The following table contains the volume per atom, density of states near the Fermi level and density of 9 crystals of three elements. These values were obtained by calculation with PBEsol, run in GPAW 26.7.0. The column of mean atomic mass followed from the formula alone and was not part of the calculated results.

| crystal | structure | mean atomic mass (u) | volume per atom (Å³) | DOS within 0.2 eV of the Fermi level (states/eV per atom) | density (g/cm³) |
|---|---|---|---|---|---|
| Zn3Pt3Sn2 | P-6m2 | 127.35 | 16.48 | 0.341 | 12.832 |
| Ta2NbGe6 | C222 | 98.95 | 15.84 | 0.388 | 10.372 |
| AlCuTe2 | R3m | 86.43 | 26.95 | 0.100 | 5.325 |
| GeSnAs2 | I-42d | 85.30 | 23.91 | 0.321 | 5.925 |
| NiCuRu2 | Pmmm | 81.09 | 12.23 | 1.157 | 11.008 |
| RbCo2As2 | I4/mmm | 70.64 | 19.69 | 0.437 | 5.958 |
| RbW2O6 | Fm-3m | 61.02 | 12.99 | 0.145 | 7.801 |
| CaCo2Ge2 | I4/mmm | 60.64 | 15.74 | 0.447 | 6.398 |
| TiMoN | I4_1md | 52.61 | 11.82 | 0.813 | 7.391 |

No crystal in the table exceeded AlCuTe2 in volume per atom (26.95 Å³), and none fell below TiMoN (11.82 Å³). Crystals with a larger volume per atom tended to have a lower density of states near the Fermi level. One exception was RbCo2As2, whose volume per atom of 19.69 Å³ was larger than the 12.99 Å³ of RbW2O6, while its density of states near the Fermi level, 0.437 states/eV per atom, was higher than that of RbW2O6, 0.145 states/eV per atom.